This table lists the formation energy and mean nearest-neighbour distance of 17 crystals of three elements, calculated with optB88-vdW in SIESTA 5.4.2. Unlike the other columns, the mean atomic mass is simply worked out from each formula.

```
crystal          structure  formation energy (eV/atom)  mean nearest-neighbour distance (Å)  mean atomic mass (u)
PdBiTe               P2_13                       −0.27                               2.8204                147.67
PdPtGe2             Pmc2_1                       −0.39                               2.5347                111.69
AlIn5Sb6              P3m1                       −0.12                               2.8346                110.97
Ag2Pd3Sn              C2/m                       −0.27                               2.7931                108.95
HfSeS                 P2/m                       −1.69                               2.5968                 96.51
AlIn4As5               R3m                       −0.30                               2.6245                 86.09
CoNiRu2                 Cm                        0.13                               2.5433                 79.94
NiPtSi2             Pmn2_1                       −0.48                               2.3790                 77.49
ScRhSe        half-Heusler                       −1.07                               2.6533                 75.61
SiGe2Sn              P-4m2                        0.07                               2.5370                 73.01
HfSnS4                P2/m                       −1.24                               2.5791                 70.91
LaAlSi               P-6m2                       −0.67                               2.7510                 64.66
TaCrS4               P-6m2                       −1.07                               2.4091                 60.20
Ga4P3N               P-43m                       −0.34                               2.2017                 48.23
ZrTi2C3             I4/mmm                       −0.98                               2.1592                 37.17
KNbO3     cubic perovskite                       −2.88                               2.1785                 36.00
Li8SO3               Pm-3m                       −1.83                               2.1303                 11.30
```

AlIn5Sb6 comes out on top for mean nearest-neighbour distance with 2.8346 Å, while Li8SO3 sits at the bottom with 2.1303 Å. The mean nearest-neighbour distance and the mean atomic mass mostly move together, so a larger mean nearest-neighbour distance usually means a higher mean atomic mass. LaAlSi and PdPtGe2 go against the trend. With 2.7510 Å against 2.5347 Å, LaAlSi has the larger mean nearest-neighbour distance, yet its mean atomic mass of 64.66 u is lower than the 111.69 u of PdPtGe2.